**Calculated density of states near the Fermi level and substitution energy for cadmium-doped crystals**

Here you find calculated density of states near the Fermi level and substitution energy for 11 cadmium-doped crystals. The method is PBEsol, and the program is GPAW.

| crystal | crystal structure | defect | DOS within 0.4 eV of the Fermi level (states/eV per atom) | substitution energy (eV) |
|---|---|---|---|---|
| Li3MgAl4 | P-4m2 | Cd-doped, cell of 32 atoms | 0.328 | 0.37 |
| Al4Ag3 | I4/mmm | Cd-doped, cell of 35 atoms | 0.308 | 0.31 |
| Li3Mg3Ag2 | Amm2 | Cd-doped, cell of 32 atoms | 0.355 | -0.19 |
| Sb2Te3 | C2/m | Cd-doped, cell of 30 atoms | 0.545 | -0.42 |
| Nb3In | Pm-3n | Cd-doped, cell of 32 atoms | 1.303 | 0.73 |
| Li3Ga2Ag3 | P-6m2 | Cd-doped, cell of 24 atoms | 0.339 | -0.01 |
| Ga3Sn | Cm | Cd-doped, cell of 32 atoms | 0.300 | 0.13 |
| Al2CuAu | P2_1/m | Cd-doped, cell of 32 atoms | 0.232 | 1.10 |
| TiSb2 | I4/mcm | Cd-doped, cell of 24 atoms | 0.551 | 1.21 |
| Cu2GeS3 | Imm2 | Cd-doped, cell of 30 atoms | 0.141 | 0.07 |
| AlGaBiAs | R3m | Cd-doped, cell of 28 atoms | 0.121 | 0.48 |

The density of states near the Fermi level does not tell you much about the substitution energy here. We see no clear trend. The substitution energy is highest for Cd-doped TiSb2 (1.21 eV) and lowest for Cd-doped Sb2Te3 (-0.42 eV). The defects are neutral. Their energies are for atoms exchanged with the pure elements.